Refractive index and density for crystals that contain oxygen

Calculated values of refractive index and density are reported here for 10 crystals that contain oxygen. They were obtained with Quantum ESPRESSO 7.5 at the PBEsol level.

```
crystal            long-wavelength refractive index  density (g/cm³)
B2O3 (P3_121)                                   1.7              2.5
KCaCO3F (P-6m2)                                 1.6              2.7
AlAsO4 (I-4)                                    1.6              2.8
KAuO2 (Cmcm)                                    1.9              5.8
SnO2 (I4_1/amd)                                 2.1              6.1
CsInO2 (P6_3/mmc)                               2.2              7.0
SrHfO3 (I4/mcm)                                 2.1              7.7
Ba2TaBiO6 (C2/m)                                2.4              8.1
YAuO2 (P6_3/mmc)                                2.4              8.1
TaInO4 (P2/c)                                   2.2              8.3
```

The density and the refractive index are positively correlated in this set, in that a higher density usually goes together with a higher refractive index. A comparison of AlAsO4 and B2O3 runs against this tendency. AlAsO4 has the higher density of the two (2.8 g/cm³ against 2.5 g/cm³), while its refractive index (1.6) is lower than that of B2O3 (1.7).